Using VASP at the PBEsol level, we calculated the volume per atom and band gap of 10 crystals that contain barium. The results are tabulated below. The mean atomic mass in the table is not a calculated result but follows directly from the chemical formula. Band gaps calculated with PBEsol are usually smaller than measured ones. Calculations of this kind do not show whether all of these crystals can be made, and some of them exist only on paper.

| crystal | mean atomic mass (u) | volume per atom (Å³) | band gap (eV) |
|---|---|---|---|
| BaSrZr2O6 (Pmma) | 50.3 | 14.2 | 3.39 |
| BaGeO3 (P6_3/mmc) | 51.6 | 14.0 | 3.57 |
| BaSrCu2O4 (P-1) | 52.0 | 15.1 | 0.00 |
| Ba3SrZr2O8 (Amm2) | 57.9 | 16.3 | 3.04 |
| BaCaHf2O6 (Amm2) | 63.0 | 13.8 | 3.73 |
| BaSrLi2Br6 (P4/mmm) | 71.8 | 26.0 | 3.17 |
| BaCoPdAs2 (I-4m2) | 90.5 | 20.5 | 0.00 |
| BaHfZn2 (P4/mmm) | 111.6 | 22.6 | 0.00 |
| Ba3Hf3Al2 (P-4m2) | 125.2 | 27.8 | 0.00 |
| BaSrHf2Au4Bi4 (R3m) | 183.8 | 28.1 | 0.00 |

The mean atomic mass and the volume per atom broadly move together: crystals with a higher mean atomic mass mostly show a larger volume per atom. For BaCaHf2O6 and BaSrZr2O6 the pattern is reversed: BaCaHf2O6 has the higher mean atomic mass (63.0 u vs 50.3 u) but the smaller volume per atom (13.8 Å³ vs 14.2 Å³). In terms of volume per atom, the extremes are BaSrHf2Au4Bi4 (28.1 Å³) and BaCaHf2O6 (13.8 Å³).